Volume per atom and band gap of crystals that contain chlorine

This table covers 11 crystals that contain chlorine. It gives their volume per atom and band gap, calculated with PBE. The program was VASP 6.6.1.

<table>
<tr><th>crystal</th><th>structure</th><th>volume per atom (Å³)</th><th>band gap (eV)</th></tr>
<tr><td>CdHgAsCl</td><td>P3m1</td><td>31.698</td><td>0.00</td></tr>
<tr><td>Rb2ZrCl6</td><td>Fm-3m</td><td>31.625</td><td>3.63</td></tr>
<tr><td>K2PdCl4</td><td>P4/mmm</td><td>30.854</td><td>1.45</td></tr>
<tr><td>CsZrCl3</td><td>P6_3/mmc</td><td>30.472</td><td>0.00</td></tr>
<tr><td>In2PCl</td><td>Pmn2_1</td><td>26.097</td><td>0.47</td></tr>
<tr><td>Pb2ClOF</td><td>Cmme</td><td>22.065</td><td>2.62</td></tr>
<tr><td>Cu3AgCl4</td><td>P-43m</td><td>21.693</td><td>0.43</td></tr>
<tr><td>Ta2Au2P3Cl3</td><td>Amm2</td><td>19.591</td><td>0.00</td></tr>
<tr><td>MgCuPCl</td><td>I-4m2</td><td>18.813</td><td>0.00</td></tr>
<tr><td>Hf2NCl</td><td>P-6m2</td><td>14.797</td><td>0.00</td></tr>
<tr><td>Li4ClF3</td><td>Pm-3m</td><td>10.934</td><td>7.37</td></tr>
</table>

No consistent relation between the volume per atom and the band gap appears in this set. CdHgAsCl and Rb2ZrCl6 have nearly the same volume per atom: 31.698 Å³ and 31.625 Å³. Their band gap differs clearly: 0.00 eV and 3.63 eV. A calculated result says nothing about synthesis. Some of these crystals are known only on paper.